For 6 crystals that contain zinc we have calculated the maximum atomic spin moments with AM05, and the runs were done in VASP. The results are tabulated below. The geometries used here come from an earlier relaxation with PBE. No calculation was needed for the mean atomic mass, which is fixed by the formula.

| crystal | mean atomic mass (u) | max. spin moment of an atom (μB) |
|---|---|---|
| Mn2ZnPd (P4/mmm) | 70.42 | 3.6 |
| Zn2Co6BN (P4/mmm) | 50.92 | 0.5 |
| MnZnO2 (I4_1/amd) | 38.08 | 4.4 |
| ZnCuO2 (Pmc2_1) | 40.23 | 0.5 |
| Mn3ZnSe3S (Pm) | 62.40 | 4.3 |
| Mn6Zn2BN (P4/mmm) | 48.52 | 2.5 |

No obvious pattern links the maximum atomic spin moment of these crystals to their mean atomic mass.